Crystals that contain iron: degree of spin polarisation near the Fermi level, Debye temperature and maximum atomic spin moment

The table lists the degree of spin polarisation near the Fermi level, Debye temperature and maximum atomic spin moment of 6 crystals that contain iron, calculated with PBE in VASP 6.6.1.

<table>
<tr><th>crystal</th><th>structure</th><th>degree of spin polarisation (%)</th><th>elastic Debye temperature (K)</th><th>max. spin moment of an atom (μB)</th></tr>
<tr><td>MgFeCo2</td><td>Heusler</td><td>51.5</td><td>449.1</td><td>2.620</td></tr>
<tr><td>ZnFeCo2</td><td>P4/mmm</td><td>44.6</td><td>424.8</td><td>2.659</td></tr>
<tr><td>Fe3Co2Pt</td><td>P4/mmm</td><td>57.0</td><td>399.2</td><td>2.862</td></tr>
<tr><td>FeCu3</td><td>P4/mmm</td><td>49.3</td><td>367.3</td><td>2.612</td></tr>
<tr><td>FeRu2Bi</td><td>Heusler</td><td>55.1</td><td>292.9</td><td>3.150</td></tr>
<tr><td>FeSe</td><td>wurtzite</td><td>71.8</td><td>174.2</td><td>3.174</td></tr>
</table>

The Debye temperature of MgFeCo2, 449.1 K, is the highest value in the table, and that of FeSe, 174.2 K, is the lowest. The maximum atomic spin moment and the Debye temperature tend to move in opposite directions: a larger maximum atomic spin moment usually goes with a lower Debye temperature. ZnFeCo2 and FeCu3 break the pattern. The maximum atomic spin moment is 2.659 μB for ZnFeCo2 and 2.612 μB for FeCu3, yet the Debye temperature of ZnFeCo2, 424.8 K, is higher than the 367.3 K of FeCu3. On average, the Debye temperature is 424.4 K for the 3 crystals that contain cobalt and 278.1 K for the rest.